**Table of Fermi velocity, density and volume per atom: elemental crystals**

The table collects calculated Fermi velocity, density and volume per atom for 16 elemental crystals. The method was optB88-vdW, and the program SIESTA 5.4.2.

```
crystal	mean Fermi velocity (×10⁵ m/s)	density (g/cm³)	volume per atom (Å³)
Ta (fcc)	5.609	16.10	18.658
Ti (fcc)	3.499	4.64	17.143
Sc (hcp)	2.352	3.11	23.982
Hf (fcc)	4.718	13.50	21.953
Pt (bcc)	6.516	20.30	15.954
Ag (bcc)	14.230	9.98	17.952
Re (fcc)	7.310	20.58	15.027
Ag (fcc)	14.379	10.21	17.546
Ru (bcc)	3.533	11.68	14.368
In (I4/mmm)	13.771	6.77	28.157
Fe (bcc)	4.065	8.22	11.276
Ta (bcc)	5.993	16.56	18.143
Nb (bcc)	5.514	8.54	18.061
Pb (hcp)	9.813	10.56	32.587
Pt (Cmcm)	3.703	20.34	15.925
Cu (bcc)	11.278	8.86	11.905
```

There is no obvious connection here between density and volume per atom. Density follows directly from two quantities: the mean atomic mass and the volume per atom. Dividing the first, in u, by the second, in Å³, and multiplying by 1.6605 yields g/cm³. No crystal in the table exceeds Re in density, which reaches 20.58 g/cm³ there, and none falls below Sc, at 3.11 g/cm³.